### Debye temperature, Drude plasma energy and Poisson's ratio of crystals that contain yttrium

We report the Debye temperature, Drude plasma energy and Poisson's ratio of 15 crystals that contain yttrium. The values were obtained from r2SCAN calculations in the unnamed code.

| crystal | structure | elastic Debye temperature (K) | Drude plasma energy (eV) | Poisson's ratio |
|---|---|---|---|---|
| YAl2 | cubic Laves | 496.3 | 3.7 | 0.1914 |
| Y3ZnN | Pm-3m | 413.6 | 1.7 | 0.1994 |
| YAs | rock salt | 365.1 | 1.8 | 0.2152 |
| Y3MgN | Pm-3m | 395.8 | 1.7 | 0.2224 |
| YSb | rock salt | 279.8 | 2.1 | 0.2382 |
| YMg | CsCl type | 311.5 | 4.2 | 0.2432 |
| YTiGa | P4/nmm | 341.0 | 2.6 | 0.2649 |
| YCu | CsCl type | 298.9 | 5.4 | 0.2862 |
| YIn3 | Cu3Au type | 226.7 | 6.6 | 0.2944 |
| YInCu2 | Heusler | 296.7 | 5.0 | 0.3069 |
| YPt3 | Cu3Au type | 283.1 | 5.0 | 0.3151 |
| YSe | rock salt | 284.6 | 6.5 | 0.3167 |
| Y3CuN | Pm-3m | 309.9 | 2.9 | 0.3206 |
| YAu | CsCl type | 208.9 | 5.5 | 0.3463 |
| YRh | CsCl type | 264.6 | 4.5 | 0.3583 |

For the 3 crystals that contain nitrogen, the mean Drude plasma energy is 2.1 eV. The remaining crystals average 4.4 eV. The Debye temperature mostly decreases as the Drude plasma energy increases, so a higher Drude plasma energy usually means a lower Debye temperature. The tendency does not hold for YMg and YSb. Although YMg has a higher Drude plasma energy, 4.2 eV compared with 2.1 eV, its Debye temperature of 311.5 K is higher than the 279.8 K of YSb.